Crystals that contain copper: mean nearest-neighbour distance, density and formation energy

The table gives calculated values of the mean nearest-neighbour distance, density and formation energy for 10 crystals that contain copper. The calculations were done in SevenNet with SevenNet-0. The mean atomic mass in the table is not a result of the calculations. It follows directly from the formula of each crystal.

| crystal | structure | mean atomic mass (u) | mean nearest-neighbour distance (Å) | density (g/cm³) | formation energy (eV/atom) |
|---|---|---|---|---|---|
| CuPtMo2 | Pmm2 | 112.63 | 2.6528 | 12.81 | −0.1276 |
| Ni2CuSn | Heusler | 74.91 | 2.5830 | 9.38 | −0.1462 |
| LiCu | CsCl type | 35.24 | 2.5399 | 4.64 | 0.0240 |
| La2VCuS6 | Fm-3m | 58.47 | 2.4903 | 4.95 | −1.1889 |
| NiCu | Cmmm | 61.12 | 2.4550 | 8.97 | 0.0609 |
| Ni2CuSi | Heusler | 52.25 | 2.4307 | 7.85 | −0.3491 |
| Cu2HgSnS4 | I-42m | 71.83 | 2.3790 | 5.43 | −0.3022 |
| ScFe2CuS4 | P4/mmm | 43.55 | 2.3619 | 4.53 | −0.4870 |
| InCuO2 | R3m | 52.59 | 2.0837 | 6.16 | −0.9207 |
| LaCuC2O6 | R-3 | 32.25 | 1.5129 | 4.41 | −1.8076 |

The mean nearest-neighbour distance and the formation energy seem to follow each other: in most cases, a crystal with a larger mean nearest-neighbour distance also has a higher formation energy. Ni2CuSn departs from this tendency: its mean nearest-neighbour distance is larger than that of NiCu (2.5830 Å against 2.4550 Å), yet its formation energy is lower (−0.1462 eV/atom against 0.0609 eV/atom).

The calculations describe the crystals as they would be, but they do not show whether all of them can be made. Some exist only on paper.